Using the unnamed code with r2SCAN, we calculated the basal-plane Drude plasma energy and basal-plane phonon-limited resistivity at 300 K of 13 crystals of two elements. The table summarises these values.

```
crystal,structure,basal-plane Drude plasma energy (eV),basal-plane phonon-limited resistivity at 300 K (μΩ cm)
CuPd,R-3m,7.00,3
AgPd,R-3m,6.60,3
TaNi,P4/nmm,5.23,13
TaPt,P4/mmm,6.74,10
AuRh,P4/nmm,5.27,15
InPd5,P-62m,5.15,8
PdPt,R-3m,7.91,10
TiN,P6_3/mmc,5.25,24
TaPt,P4/nmm,5.72,12
TaPd,P4/nmm,5.45,12
InAg5,P-62m,7.14,5
TiN,NiAs type,3.61,29
InCu5,P-62m,7.69,5
```

There is a general tendency for the basal-plane Drude plasma energy to be lower in crystals whose basal-plane phonon-limited resistivity at 300 K is higher. An exception appears with PdPt and AgPd. The basal-plane Drude plasma energy of PdPt is higher (7.91 eV, against 6.60 eV for AgPd), even though PdPt has the higher basal-plane phonon-limited resistivity at 300 K (10 μΩ cm, against 3 μΩ cm). Likewise, TaPt (P4/nmm) and InPd5 do not follow the tendency. With 12 μΩ cm, the basal-plane phonon-limited resistivity at 300 K of TaPt (P4/nmm) is higher than the 8 μΩ cm of InPd5, but its basal-plane Drude plasma energy of 5.72 eV is higher than the 5.15 eV found for InPd5.